Listed here are 13 crystals of space group P3m1 together with their density and mean nearest-neighbour distance, which were obtained from PBE calculations in VASP 6.6.1. Mean atomic masses were obtained from the formulas and are not outputs of the calculations.

| crystal | density (g/cm³) | mean nearest-neighbour distance (Å) | mean atomic mass (u) |
|---|---|---|---|
| AlB5N6 | 3.40 | 1.58 | 14 |
| Zn3Sn5SeS7 | 3.83 | 2.53 | 68 |
| YAlN2 | 4.16 | 2.01 | 36 |
| NaLiNbSe2 | 4.19 | 2.69 | 56 |
| MgZn2Cd3O6 | 5.57 | 2.06 | 49 |
| GaInBiP | 5.94 | 2.63 | 106 |
| NbVC | 6.85 | 2.09 | 52 |
| LaGdTeO2 | 7.09 | 2.51 | 91 |
| Hg6TeSe5 | 7.50 | 2.73 | 144 |
| CuPtAsI | 8.60 | 2.56 | 115 |
| NbMo7N8 | 8.90 | 2.16 | 55 |
| TiTaNb2Co8 | 9.76 | 2.48 | 74 |
| Ru3Mo | 11.60 | 2.68 | 100 |

In most cases, a larger mean nearest-neighbour distance goes together with a higher mean atomic mass. This does not hold for NaLiNbSe2 compared with LaGdTeO2. With a larger mean nearest-neighbour distance, 2.69 Å versus 2.51 Å, NaLiNbSe2 nonetheless has a lower mean atomic mass, 56 u versus 91 u. Close agreement in mean nearest-neighbour distance between NaLiNbSe2 (2.69 Å) and Hg6TeSe5 (2.73 Å) is not matched by their mean atomic mass, which is 56 u and 144 u.